Listed below are 7 crystals of space group Cmmm that contain boron with their Debye temperature, Poisson's ratio and shear modulus. All values were calculated with PBEsol in the unnamed plane-wave code.

| crystal | elastic Debye temperature (K) | Poisson's ratio | shear modulus (GPa) |
|---|---|---|---|
| Mo5B6 | 761 | 0.24 | 204 |
| ThMoB4 | 678 | 0.17 | 197 |
| ThYNi4B4C2 | 465 | 0.34 | 75 |
| ThWB4 | 624 | 0.17 | 207 |
| LuGaB4 | 562 | 0.24 | 107 |
| AlRe2B2 | 482 | 0.30 | 134 |
| ThTiB4 | 707 | 0.16 | 187 |

The shear modulus ranges from 75 GPa for ThYNi4B4C2 to 207 GPa for ThWB4. Where the Debye temperature is higher, the shear modulus is mostly higher too. An exception is seen with ThTiB4 and ThWB4: ThTiB4 has the higher Debye temperature (707 K against 624 K), yet its shear modulus (187 GPa) is lower than that of ThWB4 (207 GPa).